Calculated formation energy, density and lattice parameter a for crystals of space group P-6 that contain tin

Below are the calculated formation energy, density and lattice parameter a of 6 crystals of space group P-6 that contain tin. The calculations used PET-OMAD-S as implemented in UPET 0.3.1. The mean atomic mass in the table comes from the formula of each crystal rather than from the calculations.

| crystal | formation energy (eV/atom) | density (g/cm³) | mean atomic mass (u) | a (Å) |
|---|---|---|---|---|
| Zr3Sn3N8 | -0.630 | 5.230 | 52.99 | 8.8425 |
| Hf3Sn3N8 | -0.676 | 7.152 | 71.69 | 8.8152 |
| Ti3Sn3N8 | -0.594 | 4.811 | 43.70 | 8.5201 |
| Ge3Sn3N8 | 0.038 | 5.774 | 49.01 | 8.3830 |
| Pt6SiSn2 | -0.417 | 16.204 | 159.55 | 6.9780 |
| Pt6SiGeSn | -0.454 | 16.454 | 154.43 | 6.6808 |

There is a general tendency for a larger lattice parameter a to go with a lower density. The tendency does not hold for Zr3Sn3N8 and Ti3Sn3N8. Although the lattice parameter a of Zr3Sn3N8 is larger (8.8425 Å compared with 8.5201 Å), its density of 5.230 g/cm³ is higher than the 4.811 g/cm³ of Ti3Sn3N8. Within the series Ti3Sn3N8 8.5201 Å, Zr3Sn3N8 8.8425 Å, Hf3Sn3N8 8.8152 Å, where one element is replaced by the next one down its group, the lattice parameter a follows no steady direction. Among these crystals, Zr3Sn3N8 has the largest lattice parameter a, 8.8425 Å, and Pt6SiGeSn has the smallest, 6.6808 Å.